**Data on crystals of the ReO3 type: Poisson's ratio, elastic constant C11 and lattice parameter a**

Listed here are 11 crystals of the ReO3 type with their Poisson's ratio, elastic constant C11 and lattice parameter a, all calculated with PET-MAD-S 1.6 using UPET.

```
crystal  Poisson's ratio  C11 (GPa)  a (Å)
WS3                0.376      242.2   4.66
WSe3               0.370      176.4   4.89
YF3                0.338      209.2   4.35
InF3               0.335      245.4   4.13
ScF3               0.306      246.6   4.03
ReO3               0.281      619.4   3.75
MoO3               0.279      532.9   3.79
WO3                0.273      572.3   3.80
OsO3               0.271      561.1   3.73
TcO3               0.264      569.0   3.73
AlF3               0.252      313.9   3.60
```

The Poisson's ratios and lattice parameters a broadly rise together: crystals with a higher Poisson's ratio mostly show a larger lattice parameter a. ReO3 is an exception: its Poisson's ratio is higher than that of WO3 (0.281 against 0.273), yet its lattice parameter a is smaller (3.75 Å against 3.80 Å). The 5 crystals that contain oxygen have a mean Poisson's ratio of 0.274, against 0.330 for the rest. Of the crystals listed, WS3 has the highest Poisson's ratio (0.376) and AlF3 the lowest Poisson's ratio (0.252).